# Crystals that contain arsenic: calculated density and mean nearest-neighbour distance

We calculated the density and mean nearest-neighbour distance for 12 crystals that contain arsenic and collected the results in the table below. The method was SCAN, and the program was VASP.

<table>
<tr><th>crystal</th><th>density (g/cm³)</th><th>mean nearest-neighbour distance (Å)</th></tr>
<tr><td>EuNi2As2 (I4/mmm)</td><td>8.491</td><td>2.4963</td></tr>
<tr><td>BaNi2As2 (I4/mmm)</td><td>6.780</td><td>2.5434</td></tr>
<tr><td>In3AsPN (P3m1)</td><td>5.633</td><td>2.3697</td></tr>
<tr><td>GaIn2As3 (I-4m2)</td><td>5.511</td><td>2.5562</td></tr>
<tr><td>MgPbAs2 (P3m1)</td><td>5.484</td><td>2.6218</td></tr>
<tr><td>In5As2P3 (I-4m2)</td><td>5.105</td><td>2.5735</td></tr>
<tr><td>AlGaInAs3 (P3m1)</td><td>4.918</td><td>2.4770</td></tr>
<tr><td>AlInSbAs (P3m1)</td><td>4.899</td><td>2.5601</td></tr>
<tr><td>Ga3AlAs4 (P-43m)</td><td>4.882</td><td>2.4532</td></tr>
<tr><td>Ga2AsP (R3m)</td><td>4.749</td><td>2.3827</td></tr>
<tr><td>Si3As4 (P-43m)</td><td>4.248</td><td>2.3942</td></tr>
<tr><td>Mg4AsCl5 (P-62m)</td><td>2.352</td><td>2.5101</td></tr>
</table>

The density was highest for EuNi2As2 at 8.491 g/cm³ and lowest for Mg4AsCl5 at 2.352 g/cm³. Sorting the crystals by density did not put the mean nearest-neighbour distance in any clear order.